**Sheets that contain selenium and their calculated energy above the bulk, electron affinity and band gap**

The table below gives the energy above the bulk, electron affinity and band gap of 7 sheets that contain selenium. I calculated all values with PBE+D3(BJ) in Quantum ESPRESSO.

```
crystal             form  energy above the bulk (J/m²)  electron affinity (eV)  band gap (eV)
GaInSe2         4 layers                         0.316                     4.7          0.740
P2Se3       single layer                         0.369                     3.6          1.801
CdSbSe3     single layer                         0.351                     4.8          0.891
As4Se3S3    single layer                         0.460                     4.4          0.866
GeAsSe          3 layers                         0.381                     4.0          1.558
Sb4Se3S3    single layer                         0.381                     4.9          0.610
Bi4Te2Se3S      2 layers                         0.407                     4.8          0.425
```

As a tendency, the band gap and the electron affinity run in opposite directions: the crystals whose band gap is larger mostly have an electron affinity that is smaller. The tendency does not hold for CdSbSe3 and GaInSe2. The band gap is 0.891 eV for CdSbSe3 and 0.740 eV for GaInSe2, so it is larger for CdSbSe3, whereas the electron affinity of CdSbSe3 (4.8 eV) is larger than that of GaInSe2 (4.7 eV). Averaged over the 3 crystals that contain sulfur, the electron affinity is 4.7 eV. For the rest of the table, the mean is 4.3 eV. The electron affinity is largest for Sb4Se3S3 and smallest for P2Se3, with values of 4.9 eV and 3.6 eV.